Crystals of two elements compared by band gaps

We calculated the band gaps of 16 crystals of two elements with HSE06+D3(BJ), running the calculations in VASP. The table gathers the results. The structures used here were relaxed beforehand with PBE+D3(BJ), another method. Note the difference in origin: the mean atomic mass follows from the formula, not from the calculations.

```
crystal           mean atomic mass (u)  band gap (eV)
SnS2 (I-42d)                      60.9           2.65
SnS2 (P6_3mc)                     60.9           1.92
SnS2 (CdI2 type)                  60.9           2.09
CdCl2 (R-3m)                      61.1           4.88
InS (P-6m2)                       73.4           1.63
GaSe (P6_3mc)                     74.3           1.67
GaSe (P6_3/mmc)                   74.3           1.72
As2Se3 (R-3m)                     77.4           0.52
MgI2 (CdI2 type)                  92.7           4.45
Sb2Se3 (Pnma)                     96.1           1.23
InSe (C2/m)                       96.9           1.20
PbO (Pbcm)                       111.6           2.99
AsI3 (P-31m)                     113.9           2.47
InTe (P-6m2)                     121.2           0.83
CdI2 (P-3m1)                     122.1           3.12
PbI2 (CdI2 type)                 153.7           2.89
```

Plotting mean atomic mass against band gap for these crystals would give no clear trend. Averaged over the 5 crystals that contain selenium, the band gap is 1.27 eV, compared with 2.72 eV for the remaining crystals. The largest band gap belongs to CdCl2 (4.88 eV), the smallest to As2Se3 (0.52 eV).